Calculated transverse speed of sound, density and longitudinal speed of sound for crystals that contain oxygen

Each of the 7 crystals that contain oxygen in the table has its transverse speed of sound, density and longitudinal speed of sound listed, as calculated with optB88-vdW in SIESTA.

| crystal | structure | transverse speed of sound (km/s) | density (g/cm³) | longitudinal speed of sound (km/s) |
|---|---|---|---|---|
| TiO2 | P4_2/mnm | 5.0 | 4.2 | 9.25 |
| SrZnO2 | P4/mmm | 3.3 | 5.4 | 5.78 |
| SrCuO2 | P4/mmm | 3.5 | 5.6 | 6.03 |
| GeO2 | P4_2/mnm | 4.2 | 5.8 | 7.51 |
| Cu2O | Pn-3m | 0.8 | 6.0 | 4.46 |
| SnO2 | Pbcn | 3.2 | 6.6 | 6.06 |
| GaBiO3 | cubic perovskite | 3.2 | 9.0 | 5.73 |

The density and the transverse speed of sound tend to move in opposite directions: a higher density usually comes with a lower transverse speed of sound. The tendency does not hold for GeO2 and SrZnO2. The density of GeO2 is higher, at 5.8 g/cm³ against 5.4 g/cm³, but its transverse speed of sound is higher: 4.2 km/s against 3.3 km/s. The density ranges from 4.2 g/cm³ for TiO2 up to 9.0 g/cm³ for GaBiO3.